Volume per atom and lattice parameter b in a set of crystals of space group Amm2 that contain lead

I used VASP with LAK to calculate the volume per atom and lattice parameter b of 11 crystals of space group Amm2 that contain lead, and the table lists the results.

```
crystal	volume per atom (Å³)	b (Å)
Ge4Sn3Pb	31.59	8.9401
Si3Ge4Pb	24.71	8.2431
SnPbBi2Cl2O4	20.15	5.6269
SnPbBiSbCl2O4	20.02	5.5885
SnPbSb2Cl2O4	19.56	5.5903
PbZrO3	15.13	5.9541
ScPb2BiO6	15.06	5.9721
ScNbPb2O6	14.53	5.9050
ScTaPb2O6	14.27	5.8649
SnPbO3	14.00	5.8176
HfTiPb2O6	13.83	5.8012
```

The lattice parameter b does not follow the volume per atom in any evident way here. Of the crystals in the table, Ge4Sn3Pb has the largest lattice parameter b (8.9401 Å) and SnPbBiSbCl2O4 the smallest (5.5885 Å). Such calculations cannot establish that all of these crystals can be made. Some of them have only been described on paper.